### Calculated mean nearest-neighbour distance and formation energy of crystals that contain tellurium

Using SIESTA with LDA, we computed mean nearest-neighbour distance and formation energy for 7 crystals that contain tellurium. The values follow.

| crystal | structure | mean nearest-neighbour distance (Å) | formation energy (eV/atom) |
|---|---|---|---|
| Sn3TeSe2 | C2/c | 2.98 | -0.42 |
| Sn3TeSe5 | P3m1 | 2.77 | -0.31 |
| HfTeSe | P-6m2 | 2.76 | -0.91 |
| WMo3Te7Se | P3m1 | 2.68 | -0.25 |
| Ti2TeSe2S | P3m1 | 2.54 | -1.03 |
| Pt2TeSe2S | P3m1 | 2.52 | -0.35 |
| Zn5Te4S | R3m | 2.50 | -0.34 |

The mean nearest-neighbour distance spans from 2.50 Å for Zn5Te4S to 2.98 Å for Sn3TeSe2. Here the formation energy and the mean nearest-neighbour distance are not clearly related.